A table of formation energy, longitudinal speed of sound, bulk modulus and density for crystals of four elements

Using UPET 0.3.1 with PET-MAD-S 1.6, we calculated the formation energy, longitudinal speed of sound, bulk modulus and density of 12 crystals of four elements. The results are tabulated here.

```
crystal      structure  formation energy (eV/atom)  longitudinal speed of sound (km/s)  bulk modulus (GPa)  density (g/cm³)
Zr2HfAl2N5        R-3m                     -1.6137                                 7.3              220.68              7.6
CsPbICl2          Pmmm                     -1.6004                                 2.4               17.41              4.3
Na2InBr2Cl        P3m1                     -1.5748                                 3.2               21.79              3.5
Be4HgSe4S         Imm2                     -0.7921                                 5.0               73.15              5.2
Hf4PdPt3Ge4      P-43m                     -0.9709                                 4.3              151.06             12.3
AlInSbN             Cm                     -0.2611                                 3.9               54.26              5.7
Zr3NbSi2Ge2         Pm                     -0.8088                                 6.0              131.30              6.7
Si9Ge2PbC12       P3m1                     -0.0019                                 9.4              199.40              4.6
ZrHfRu2N4         P2/m                     -0.9096                                 6.9              283.04             10.4
Hf2Mo2CN3         R-3m                     -0.9373                                 6.2              247.80             11.2
K5PS4Cl2          Amm2                     -1.5106                                 3.6               15.81              1.9
In3AsPN           P3m1                     -0.1085                                 4.5               74.82              5.6
```

A higher longitudinal speed of sound mostly goes with a higher bulk modulus, though not in every case. Compared with Hf4PdPt3Ge4, Be4HgSe4S has a higher longitudinal speed of sound (5.0 km/s versus 4.3 km/s) and yet a lower bulk modulus (73.15 GPa versus 151.06 GPa). Bulk moduli range from 15.81 GPa for K5PS4Cl2 to 283.04 GPa for ZrHfRu2N4. Among the 4 crystals that contain hafnium, the mean bulk modulus is 225.65 GPa. For all others it is 73.49 GPa.

No conclusion on whether these crystals can be made follows from the calculations, and some have never been made.